I ran PBE+U calculations in VASP 6.6.1 for 13 crystals that contain lead, and the table gives the resulting maximum atomic spin moment, volume per atom and formation energy.

| crystal | max. spin moment of an atom (μB) | volume per atom (Å³) | formation energy (eV/atom) |
|---|---|---|---|
| GdMn3Pb2 (P6/mmm) | 7.2 | 21.64 | 0.26 |
| GdPbBi (I4_1/amd) | 7.0 | 30.25 | -0.46 |
| Eu5Ir3Pb2 (I2_13) | 6.8 | 28.23 | -0.31 |
| Eu3Rh9Ge2Pb3 (P-62m) | 6.7 | 18.90 | -0.36 |
| MnSn2Pb2O8 (P2_1/m) | 4.5 | 15.61 | -1.62 |
| Fe7PbO12 (C2/m) | 4.3 | 10.91 | -1.51 |
| Cs2Mn3PbF12 (R-3m) | 4.2 | 18.05 | -2.90 |
| MnPb4As3O13 (R3m) | 4.1 | 12.90 | -1.63 |
| Mn3Pb2O8 (R-3m) | 3.2 | 14.08 | -1.73 |
| Co2Si4Pb3O14 (C2) | 3.0 | 12.95 | -2.32 |
| Cr2AgPbF9 (C2/c) | 2.9 | 14.11 | -2.70 |
| NiPb2B2O6 (P2_1/c) | 1.8 | 13.41 | -2.06 |
| Lu3CrPbO8 (Cmcm) | 1.1 | 13.71 | -3.05 |

Crystals with a larger maximum atomic spin moment mostly had a larger volume per atom as well. One exception was Fe7PbO12: its maximum atomic spin moment was larger than that of Cr2AgPbF9 (4.3 μB against 2.9 μB), yet its volume per atom was smaller (10.91 Å³ against 14.11 Å³).

Averaged over the 7 crystals that contain oxygen, the volume per atom was 13.37 Å³. For the others the mean was 21.86 Å³. In terms of volume per atom, GdPbBi was at the top with 30.25 Å³ and Fe7PbO12 at the bottom with 10.91 Å³. With almost equal maximum atomic spin moment, 6.8 μB for Eu5Ir3Pb2 and 6.7 μB for Eu3Rh9Ge2Pb3, the two still differed clearly in volume per atom, 28.23 Å³ against 18.90 Å³.